### Table of maximum shift of a host atom and outward shift of the neighbours for point defects in crystals that contain palladium

This table holds calculated maximum shift of a host atom and outward shift of the neighbours for 11 point defects in crystals that contain palladium. The method is MEAM, the program LAMMPS 22 Jul 2025.

| crystal | crystal structure | defect | max. shift of a host atom (Å) | mean outward shift of neighbours (Å) |
|---|---|---|---|---|
| Cu7Pd | Pmmm | Cu vacancy (site 1 of 4), cell of 31 atoms | 0.008 | −0.004 |
| Pd4Mo | R-3m | Pd-on-Mo antisite, cell of 35 atoms | 0.010 | −0.005 |
| CoPd3 | Cu3Au type | Co vacancy, cell of 31 atoms | 0.012 | 0.012 |
| FePd | R-3m | Fe-on-Pd antisite, cell of 32 atoms | 0.027 | −0.016 |
| FePd3 | Cu3Au type | Fe-on-Pd antisite, cell of 32 atoms | 0.036 | −0.014 |
| NiPd | WC type | Pd vacancy, cell of 35 atoms | 0.041 | −0.014 |
| CuPd3 | I4/mmm | Pd vacancy (site 1 of 2), cell of 31 atoms | 0.048 | −0.022 |
| CuPd | CsCl type | Cu vacancy, cell of 31 atoms | 0.053 | −0.053 |
| Cu3Pd | P4/mmm | Pd-on-Cu antisite (site 2 of 2), −2% biaxial strain in the (001) plane, cell of 32 atoms | 0.064 | 0.016 |
| CuPd7 | Fm-3m | Pd vacancy (next to 2 Cu and 10 Pd), cell of 31 atoms | 0.074 | −0.013 |
| Y3Pd4 | R-3 | Y-on-Pd antisite (site 2 of 3), cell of 28 atoms | 0.391 | 0.277 |

No clear link between outward shift of the neighbours and maximum shift of a host atom appears in these data. The outward shift of the neighbours ranges from −0.053 Å for the Cu vacancy in CuPd to 0.277 Å for the Y-on-Pd antisite in Y3Pd4.